Calculations with r2SCAN+rVV10 in the unnamed code provided the mean nearest-neighbour distance and density of the 11 crystals that contain zinc listed here. The mean atomic mass is not a calculated result but follows directly from the formula.

```json
[
  {"crystal": "Sc3ZnO", "structure": "Pm-3m", "mean nearest-neighbour distance (Å)": 2.3462, "mean atomic mass (u)": 43.2, "density (g/cm³)": 4.412},
  {"crystal": "ZnO", "structure": "P4/nmm", "mean nearest-neighbour distance (Å)": 1.9876, "mean atomic mass (u)": 40.7, "density (g/cm³)": 5.150},
  {"crystal": "YZn3C2", "structure": "P6/mmm", "mean nearest-neighbour distance (Å)": 2.3520, "mean atomic mass (u)": 51.5, "density (g/cm³)": 6.710},
  {"crystal": "MgZn2Cd3O6", "structure": "P31m", "mean nearest-neighbour distance (Å)": 2.0115, "mean atomic mass (u)": 49.0, "density (g/cm³)": 5.904},
  {"crystal": "ZnPb2Br6", "structure": "I4/mmm", "mean nearest-neighbour distance (Å)": 2.7976, "mean atomic mass (u)": 106.6, "density (g/cm³)": 6.319},
  {"crystal": "InGaZnO4", "structure": "R3m", "mean nearest-neighbour distance (Å)": 1.9756, "mean atomic mass (u)": 44.8, "density (g/cm³)": 6.446},
  {"crystal": "ZnCd3O4", "structure": "P-43m", "mean nearest-neighbour distance (Å)": 2.0531, "mean atomic mass (u)": 58.3, "density (g/cm³)": 6.518},
  {"crystal": "CaZnSi2O6", "structure": "C2/c", "mean nearest-neighbour distance (Å)": 1.7284, "mean atomic mass (u)": 25.8, "density (g/cm³)": 3.901},
  {"crystal": "Mg2Zn4Se5S", "structure": "P3m1", "mean nearest-neighbour distance (Å)": 2.4404, "mean atomic mass (u)": 61.4, "density (g/cm³)": 4.425},
  {"crystal": "Mg3Zn2O5", "structure": "R-3m", "mean nearest-neighbour distance (Å)": 2.1007, "mean atomic mass (u)": 28.4, "density (g/cm³)": 5.016},
  {"crystal": "Zn6SeS5", "structure": "C2/m", "mean nearest-neighbour distance (Å)": 2.4924, "mean atomic mass (u)": 52.6, "density (g/cm³)": 5.312}
]
```

ZnPb2Br6 shows the largest mean nearest-neighbour distance in the table, 2.7976 Å, while CaZnSi2O6 shows the smallest, 1.7284 Å. The mean nearest-neighbour distance and the mean atomic mass tend to rise together: a larger mean nearest-neighbour distance usually comes with a higher mean atomic mass.

Mg3Zn2O5 does not follow this tendency: its mean nearest-neighbour distance is larger than that of InGaZnO4 (2.1007 Å compared with 1.9756 Å), yet its mean atomic mass is lower (28.4 u compared with 44.8 u). Another case is Sc3ZnO, whose mean nearest-neighbour distance (2.3462 Å) is larger than that of MgZn2Cd3O6 (2.0115 Å), while its mean atomic mass (43.2 u) is lower than that of MgZn2Cd3O6 (49.0 u).